Results for crystals that contain hafnium: mean nearest-neighbour distance, density and formation energy

The following table gives the mean nearest-neighbour distance, density and formation energy of 9 crystals that contain hafnium, as calculated in GPAW with PBEsol. Unlike the other columns, the mean atomic mass comes from the formula alone, not from the calculations.

```
crystal             mean nearest-neighbour distance (Å)  density (g/cm³)  mean atomic mass (u)  formation energy (eV/atom)
ZrHf2TiO8 (P-4m2)                                  2.03            8.111                    52                      -3.358
Zr2HfSnO8 (Amm2)                                   2.05            7.556                    51                      -3.042
HfNbW4C6 (P3m1)                                    2.18           13.990                    90                      -0.160
Hf3Nb2MoN6 (P-3m1)                                 2.21           11.497                    75                      -1.408
Hf5Nb3C8 (P4mm)                                    2.24           11.173                    79                      -0.863
ScHf3N4 (Pm-3m)                                    2.25           11.660                    80                      -1.991
ZrHfC2 (Imma)                                      2.32            9.759                    73                      -0.971
HfPd2Si2 (I4/mmm)                                  2.46            9.617                    90                      -0.762
ZrHfAl2Ni2 (P-62m)                                 2.55            7.907                    74                      -0.665
```

The formation energy and the mean atomic mass mostly move in the same direction. A crystal with a higher formation energy usually also has a higher mean atomic mass. Compare ZrHfAl2Ni2 and ScHf3N4: the formation energy is higher for ZrHfAl2Ni2 (-0.665 eV/atom as opposed to -1.991 eV/atom), yet the mean atomic mass of ZrHfAl2Ni2 is lower, at 74 u against 80 u.

The formation energy ranges from -3.358 eV/atom for ZrHf2TiO8 to -0.160 eV/atom for HfNbW4C6. The mean formation energy is -0.665 eV/atom for the 3 crystals that contain carbon, and -1.871 eV/atom for all the others.